# Calculated formation energy and mean nearest-neighbour distance of crystals that contain indium

Calculations with PBE+D3(BJ), run in CP2K, supplied the formation energy and mean nearest-neighbour distance of the 17 crystals that contain indium collected in the table below.

```
crystal             formation energy (eV/atom)  mean nearest-neighbour distance (Å)
GaIn2As3 (Imm2)                        −0.2130                                2.533
GaIn3Se4 (Pm)                          −0.5017                                2.595
InAlSb2 (P3m1)                         −0.0532                                2.715
In2AsP (R3m)                           −0.1980                                2.586
GaIn2As3 (P3m1)                        −0.1993                                2.559
Na2In2SeO3 (Imm2)                      −1.3061                                2.256
In3SbAs2 (I-4m2)                       −0.0970                                2.695
AlInSbAs (Pmm2)                        −0.1561                                2.589
In2AsP (P3m1)                          −0.1965                                2.590
Ga2In3As3P2 (Imm2)                     −0.2345                                2.479
AlInAuAs3 (Cm)                         −0.0037                                2.497
In5Sb3AsP (R3m)                        −0.0641                                2.701
InSn3 (I4/mmm)                          0.0040                                3.326
Ga3InSb3As (Amm2)                      −0.1344                                2.596
In4Sb3P (P3m1)                         −0.0372                                2.734
In3Ag2Au (Amm2)                        −0.0022                                2.912
Ga3InSb2P2 (Fmm2)                      −0.1627                                2.493
```

Of all the crystals listed, InSn3 has the highest formation energy, namely 0.0040 eV/atom, and Na2In2SeO3 the lowest, namely −1.3061 eV/atom. In most cases, the crystals with the higher formation energy are also the ones with the larger mean nearest-neighbour distance. AlInAuAs3 and GaIn3Se4 go against the tendency: AlInAuAs3 has the higher formation energy of the two (−0.0037 eV/atom against −0.5017 eV/atom), while its mean nearest-neighbour distance is smaller (2.497 Å against 2.595 Å).